# Results for crystals that contain magnesium: elastic constant C44, elastic constant C12, maximum zone-centre phonon frequency without LO shift and Young's modulus

For 9 crystals that contain magnesium, the elastic constant C44, elastic constant C12, maximum zone-centre phonon frequency without LO shift and Young's modulus were calculated with rigid-ion Morse in LAMMPS. The results are given in the following table.

```
crystal    structure  C44 (GPa)  C12 (GPa)  max. phonon at Γ, no LO shift (cm⁻¹)  Young's modulus (GPa)
MgTiO3           R-3      56.58      127.8                                 796.6                 204.08
Mg4TiSnO8      F-43m      88.90      127.4                                 848.0                 161.93
Mg2TiSnO6         R3      54.84      121.5                                 772.3                 191.14
SrMgTi2O6      Fm-3m     119.91      119.9                                 916.5                 250.59
MgZn4O5          I-4      66.46      116.7                                 603.3                 100.43
MgNi2O3        P-3m1     109.04      111.1                                 713.6                 276.55
Mg5Zn2O7        R-3m     100.71      106.1                                 718.5                 260.28
MgCoO2          R-3m      92.55       99.8                                 683.4                 243.92
MgCoO2           R3m      27.63       95.9                                 661.2                  86.79
```

A tendency is apparent: where the maximum zone-centre phonon frequency without LO shift is higher, the elastic constant C12 is usually higher as well. The tendency is not followed by SrMgTi2O6 and MgTiO3. Here SrMgTi2O6 has the higher maximum zone-centre phonon frequency without LO shift, 916.5 cm⁻¹ compared with 796.6 cm⁻¹, while its elastic constant C12 of 119.9 GPa is lower than the value of 127.8 GPa for MgTiO3. Of the crystals in the table, MgTiO3 has the highest elastic constant C12, at 127.8 GPa, and MgCoO2 (R3m) has the lowest, at 95.9 GPa.